Calculated values only: median optical transition energy and extinction coefficient at 193 nm of 6 crystals that contain sulfur, obtained with VASP at the mBJ level. Geometries come from an earlier relaxation with HSE06.

| crystal | median optical transition energy (eV) | extinction coefficient at 193 nm |
|---|---|---|
| BeS (P4_2/mnm) | 8.52 | 0.2 |
| Mg3ZnS4 (P-43m) | 8.34 | 0.7 |
| Mg2InAgS4 (I-42m) | 7.61 | 0.8 |
| Mg4GaInAg2S8 (Amm2) | 7.72 | 0.8 |
| Mg3ZnSe2S2 (Cmm2) | 7.67 | 1.2 |
| Mg3ZnSe2S2 (Pm) | 7.66 | 1.2 |

The extinction coefficient at 193 nm mostly runs against the median optical transition energy here, with some exceptions. Compare Mg3ZnSe2S2 (Cmm2) with Mg2InAgS4. The median optical transition energy of Mg3ZnSe2S2 (Cmm2) is 7.67 eV, that of Mg2InAgS4 7.61 eV, and yet the extinction coefficient at 193 nm of Mg3ZnSe2S2 (Cmm2) (1.2) is higher than that of Mg2InAgS4 (0.8). Of all entries, BeS has the highest median optical transition energy (8.52 eV) and Mg2InAgS4 the lowest (7.61 eV).